The table below lists the elastic constant C33, band gap and density of states near the Fermi level of 12 crystals of three elements, all of which I calculated with PBE+D3(BJ) in VASP.

```
crystal  structure  C33 (GPa)  band gap (eV)  DOS within 0.2 eV of the Fermi level (states/eV per atom)
TiSnSe4      P-3m1         40          0.000                                                       0.21
HfTeSe        P3m1         48          0.000                                                       0.22
TiSeS         P3m1         53          0.000                                                       0.25
IrAsI         P3m1         69          0.000                                                       0.45
RhAsI         P3m1         68          0.000                                                       0.48
NaInI4        P3m1         31          0.000                                                       0.56
CuSnO2        I4mm        112          0.000                                                       0.57
Fe2PBr        P4mm         51          0.000                                                       0.63
ReTeSe       P-3m1         66          0.000                                                       0.76
ReTeSe      P6_3mc         67          0.000                                                       0.82
Nb2SeS3       P3m1         61          0.000                                                       0.88
CuIBr        P-4m2         25          0.000                                                       1.09
```

Between elastic constant C33 and density of states near the Fermi level there is no evident link in these data. I find the highest elastic constant C33 for CuSnO2 and the lowest for CuIBr, at 112 GPa and 25 GPa respectively.